**Calculated values: band gaps of crystals that contain nitrogen**

For 8 crystals that contain nitrogen I calculated band gaps with PBE. The runs were done in CP2K 2026.2, and the results are in the table. The input structures are PBEsol-relaxed. The average atomic mass column is taken from the chemical formula, not computed.

```
crystal,structure,band gap (eV),mean atomic mass (u)
ZrHfN2,Fdd2,0.0,74.4
HfNbCN,P4/mmm,0.0,74.4
Sc5Al3N8,Cmm2,0.6,26.1
ScInN2,P2/m,1.6,46.9
Hf3SiGe2N8,Pm,2.0,58.6
Si2CN4,P2_1/m,2.0,17.7
TiSi4GeN8,Pm,2.0,24.6
TiSiN2O,Cc,2.5,24.0
```

There is an inverse tendency between mean atomic mass and band gap. Where the mean atomic mass is higher, the band gap is mostly smaller. Compare Hf3SiGe2N8 with Sc5Al3N8: mean atomic mass 58.6 u against 26.1 u, so Hf3SiGe2N8 has the higher mean atomic mass. Its band gap, 2.0 eV, is still larger than the 0.6 eV of Sc5Al3N8. For the 4 entries that contain silicon, the average band gap comes to 2.1 eV, and for the remainder to 0.6 eV.

Expect the PBE band gaps to be smaller than experiment, as is usual for this method.